We calculated the band gap and ionisation energy of 11 films that contain arsenic with PBEsol, using VASP, and list them in the following table.

```
crystal,crystal structure,film,band gap (eV),ionisation energy (eV)
AlGa3As3P(11-20),R3m,6.0 Å,0.194,5.19
Al6SbAs3P2(010),Cm,18.1 Å,0.609,5.13
InAs(110),–,"11 Å, As at the surface",0.631,4.88
BaGa2As2(010),P2_1/c,9.9 Å,0.677,3.42
AlGa3In2As6(10-10),P31m,6.1 Å,0.760,5.20
BeSiAs2(110),I-42d,3.8 Å,1.183,5.58
In3SbAsP(11-20),P3m1,4.4 Å,1.450,5.09
Al2Ga3Sb2As3(11-20),R3m,4.1 Å,1.471,5.22
AlAs(11-20),wurtzite,8.0 Å,1.619,5.55
Al3SbAsP(010),Cm,4.1 Å,1.758,5.58
Al3Ga2As3P2(010),Cm,4.0 Å,1.822,5.63
```

- In most cases, the larger the band gap, the higher the ionisation energy.
- BaGa2As2(010) runs against this trend: its band gap is larger than that of AlGa3As3P(11-20) (0.677 eV against 0.194 eV), yet its ionisation energy is lower (3.42 eV against 5.19 eV).
- The mean ionisation energy is 5.36 eV among the 7 crystals that contain aluminium and 4.74 eV among the rest.
- Values of ionisation energy range from 3.42 eV for BaGa2As2(010) to 5.63 eV for Al3Ga2As3P2(010).